**Band gap, electron affinity and ionisation energy across films that contain aluminium**

This memo reports band gap, electron affinity and ionisation energy for 10 films that contain aluminium. All values come from PBE calculations in VASP 6.6.1. We relax all structures with r2SCAN before these calculations.

```
crystal            crystal structure    film  band gap (eV)  electron affinity (eV)  ionisation energy (eV)
ScAlO3(11-20)                    R3c  10.1 Å           3.88                    2.73                   6.612
Li3Al2GaO6(010)                 C2/m  12.8 Å           3.52                    2.44                   5.956
GaAlN2(100)                    P-4m2  14.1 Å           2.09                    3.49                   5.585
AlCuS2(110)                    I-42d   7.4 Å           1.85                    3.64                   5.481
AlIn2As3(100)                  I-4m2   4.2 Å           1.60                    3.56                   5.163
Al2PN(11-20)                    P3m1   6.9 Å           1.55                    3.72                   5.271
AlGa4As5(100)                   Imm2   8.1 Å           1.08                    3.94                   5.020
AlGaIn3Sb5(11-20)                R3m   9.0 Å           0.77                    3.86                   4.628
Sc4AlGaN6(010)                  C2/m  13.8 Å           0.64                    2.70                   3.333
AlGaAsP(010)                      Cm   5.9 Å           0.45                    4.92                   5.373
```

ScAlO3(11-20) tops the table in ionisation energy with 6.612 eV. Sc4AlGaN6(010) sits at the bottom with 3.333 eV. A larger band gap usually goes with a higher ionisation energy in this set. The trend fails for AlGa4As5(100) against AlGaAsP(010): AlGa4As5(100) leads in band gap (1.08 eV against 0.45 eV), but its ionisation energy is lower (5.020 eV against 5.373 eV).